# Worked example: minimum optical phonon frequency, minimum direct gap and maximum zone-centre phonon frequency without LO shift of crystals of two elements

For this exercise, 10 crystals of two elements were calculated with PBE in VASP 6.6.1, and the table gives their minimum optical phonon frequency, minimum direct gap and maximum zone-centre phonon frequency without LO shift.

| crystal | structure | min. optical phonon at Γ (cm⁻¹) | minimum direct gap (eV) | max. phonon at Γ, no LO shift (cm⁻¹) |
|---|---|---|---|---|
| CO2 | Fd-3m | -411 | 3.8 | 1350.4 |
| SnO2 | P6_222 | -94 | 1.9 | 852.9 |
| GaN | NiAs type | -43 | 1.3 | 571.4 |
| Rb2S3 | Cmc2_1 | 40 | 1.4 | 449.3 |
| Ba2O3 | I4_1md | 44 | 3.2 | 861.3 |
| Al2O3 | Pnnm | 57 | 3.4 | 1151.3 |
| Cr2S3 | R-3 | 119 | 0.6 | 347.7 |
| FeSi | P2_13 | 207 | 0.2 | 464.4 |
| MgO | P6_3/mmc | 288 | 3.3 | 529.4 |
| AlH3 | R-3c | 308 | 2.3 | 1983.8 |

The highest maximum zone-centre phonon frequency without LO shift in the table is that of AlH3, at 1983.8 cm⁻¹. At the other end stands Cr2S3, with 347.7 cm⁻¹. Crystals with a larger minimum direct gap mostly have a higher maximum zone-centre phonon frequency without LO shift as well. Check Al2O3 and AlH3 for yourself. Al2O3 has the larger minimum direct gap (3.4 eV, against 2.3 eV for AlH3), yet its maximum zone-centre phonon frequency without LO shift (1151.3 cm⁻¹) is lower than that of AlH3 (1983.8 cm⁻¹). We see the same departure from the trend for MgO and SnO2. Although MgO has a larger minimum direct gap than SnO2 (3.3 eV versus 1.9 eV), its maximum zone-centre phonon frequency without LO shift (529.4 cm⁻¹) is lower than that of SnO2 (852.9 cm⁻¹).

The table reports imaginary phonon frequencies as negative numbers. When such a negative frequency appears, we conclude that the structure, as set up here, is not stable.